Table of elastic constant C13 and Young's modulus for crystals of space group R-3c

Here I collect 11 crystals of space group R-3c and give their elastic constant C13 and Young's modulus, each calculated with PBEsol using the unnamed code.

| crystal | C13 (GPa) | Young's modulus (GPa) |
|---|---|---|
| Cs6Br3ClO | 8 | 17.70 |
| In2S3 | 54 | 68.46 |
| Gd2O3 | 91 | 147.98 |
| Zr3C | 84 | 162.49 |
| LiBiO3 | 79 | 164.20 |
| ScGaO3 | 94 | 184.02 |
| NbAl5 | 59 | 207.31 |
| Sc2O3 | 119 | 221.03 |
| LiWO3 | 117 | 229.71 |
| LiNbO3 | 100 | 235.89 |
| Zr3O2 | 145 | 277.04 |

Of all the crystals here, Zr3O2 has the highest Young's modulus (277.04 GPa), while Cs6Br3ClO has the lowest (17.70 GPa). Crystals with a higher elastic constant C13 mostly have a higher Young's modulus as well.

Gd2O3 and NbAl5 go against this: with 91 GPa against 59 GPa, Gd2O3 has the higher elastic constant C13, while its Young's modulus (147.98 GPa) is lower than that of NbAl5 (207.31 GPa). A further exception is Sc2O3. Its elastic constant C13 is higher than that of LiNbO3 (119 GPa against 100 GPa), yet its Young's modulus is lower (221.03 GPa against 235.89 GPa).